## Formation energy and volume per atom of crystals of space group R-3m that contain silver

Below are formation energy and volume per atom for 12 crystals of space group R-3m that contain silver. These are calculated values, obtained with LDA in VASP. The atomic mass column is taken from the formula. It was not calculated.

| crystal | formation energy (eV/atom) | volume per atom (Å³) | mean atomic mass (u) |
|---|---|---|---|
| FeNi3Ag2O8 | -1.03 | 10.037 | 41 |
| NbAgN2 | -0.62 | 12.844 | 57 |
| NiAg | 0.27 | 13.099 | 83 |
| Mg2Cu3Ag | -0.12 | 14.547 | 58 |
| ZnAg | -0.04 | 14.837 | 87 |
| Mg2CuAg3 | -0.10 | 16.855 | 73 |
| MgAg | -0.13 | 17.378 | 66 |
| AgBiO2 | -0.94 | 17.656 | 87 |
| La2AlGaAg4 | -0.28 | 20.616 | 101 |
| La2ZnGaAg4 | -0.21 | 20.619 | 106 |
| La2ZnAlAg4 | -0.21 | 20.725 | 100 |
| La2GaInAg4 | -0.32 | 21.128 | 112 |

In most cases, the crystal with the higher mean atomic mass also has the larger volume per atom. NiAg and MgAg go against this tendency. NiAg has the higher mean atomic mass of the two (83 u against 66 u). Yet its volume per atom is smaller: 13.099 Å³ against 17.378 Å³.